Values of net spin moment per atom and lattice parameter a for 8 crystals of space group P3m1. They were calculated in the unnamed plane-wave code with rVV10. The column for mean atomic mass is not computed. It is taken from the chemical formula.

```
crystal       net moment per atom (μB)  a (Å)  mean atomic mass (u)
FeBrCl                            1.33  3.652                    57
VGe2SbSe5                         0.22  3.973                    79
VGe2BiS5                          0.22  3.847                    63
VRe3Se2S6                         0.14  3.275                    80
Re3WTe6Se2                        0.14  3.616                   139
TaVSn2TeSeS6                      0.10  3.627                    72
ReW3Te4Se4                        0.06  3.484                   130
ReWSeS3                           0.05  3.251                    91
```

For net spin moment per atom, the top value is 1.33 μB, for FeBrCl. The bottom value is 0.05 μB, for ReWSeS3. Net spin moment per atom and lattice parameter a tend to rise together. Where the net spin moment per atom is larger, the lattice parameter a is mostly larger. Compare FeBrCl with VGe2SbSe5. FeBrCl has the larger net spin moment per atom (1.33 μB against 0.22 μB), but its lattice parameter a is smaller (3.652 Å against 3.973 Å). The 4 crystals that contain rhenium have a mean net spin moment per atom of 0.10 μB. The others have a mean net spin moment per atom of 0.47 μB.